The table below covers 14 crystals that contain silicon. The densities in it were calculated with PET-OMAD-S, using UPET. Keep in mind that the mean atomic mass comes from the formula, not from the calculations.

| crystal | structure | density (g/cm³) | mean atomic mass (u) |
|---|---|---|---|
| SiO2 | Ima2 | 1.831 | 20 |
| K2SiF6 | Fm-3m | 2.757 | 24 |
| ZrSi3C4 | P3m1 | 3.963 | 28 |
| ZnSiN2 | R3m | 4.818 | 30 |
| Si4Ge | R3m | 2.999 | 37 |
| HfNbSi2O8 | P2 | 5.881 | 38 |
| CrSi | P2_13 | 5.664 | 40 |
| Ti3NbSi4 | Pm | 4.944 | 44 |
| Si2Ge5C | P3m1 | 4.684 | 54 |
| MgGa2SiAs4 | I-42m | 4.416 | 61 |
| SiSn | Pm | 4.563 | 73 |
| NiPtSi | P6_3/mmc | 12.576 | 94 |
| Pt2Si3 | P6_3/mmc | 9.975 | 95 |
| PdIr3SiGe | Pmma | 15.389 | 131 |

If you sort by density, you'll see that the mean atomic mass mostly goes up along with it, so a higher density tends to come with a higher mean atomic mass. If you compare HfNbSi2O8 with SiSn, it goes against the trend. HfNbSi2O8 has the higher density (5.881 g/cm³ against 4.563 g/cm³), and still its mean atomic mass (38 u) is lower than that of SiSn (73 u).

The density of SiSn is lower than that of HfNbSi2O8, even with heavier atoms. That comes down entirely to space: the volume per atom is 26.710 Å³ for SiSn and 10.720 Å³ for HfNbSi2O8. The density spans from 1.831 g/cm³ for SiO2 up to 15.389 g/cm³ for PdIr3SiGe.

Whether all of these crystals can be made is a separate question that calculations of this kind do not answer, since some exist only on paper.